We report here the surface energy, work function and density of states near the Fermi level of 10 films that contain silicon. Each value comes from an r2SCAN calculation run in GPAW 26.7.0.

```
crystal          crystal structure    film  surface energy (J/m²)  work function (eV)  DOS within 0.2 eV of the Fermi level (states/eV per atom)
Co2NiSi6(11-20)              P-3m1   7.5 Å                  1.796               5.095                                                      0.509
Co3Ni2Si10(100)               C2/m  10.9 Å                  2.062               5.015                                                      0.350
NiSi(010)                     Pmmn  16.4 Å                  1.755               4.931                                                      0.284
PtIrSiGe(100)               Pmn2_1   7.2 Å                  1.782               4.902                                                      0.467
NiPdSi2(010)                Pmn2_1  10.7 Å                  1.757               4.794                                                      0.298
SiC(100)                      Pmma   7.5 Å                  1.804               4.654                                                      0.238
WSi2(110)                   I4/mmm   4.5 Å                  2.345               4.356                                                      0.615
MoSiGe(010)                   Fdd2  11.0 Å                  1.501               4.314                                                      0.564
HfMo2Si6(001)                 C222  19.5 Å                  2.095               4.149                                                      0.332
CaSi2(11-20)                  R-3m   5.7 Å                  1.112               2.595                                                      0.402
```

At the upper end of the surface energy column stands WSi2(110) with 2.345 J/m². At the lower end stands CaSi2(11-20) with 1.112 J/m². Comparing the work function with the surface energy across the table reveals no consistent pattern. A similar work function does not imply a similar surface energy here. For WSi2(110) the work function is 4.356 eV and the surface energy 2.345 J/m², for MoSiGe(010) the work function is 4.314 eV and the surface energy 1.501 J/m².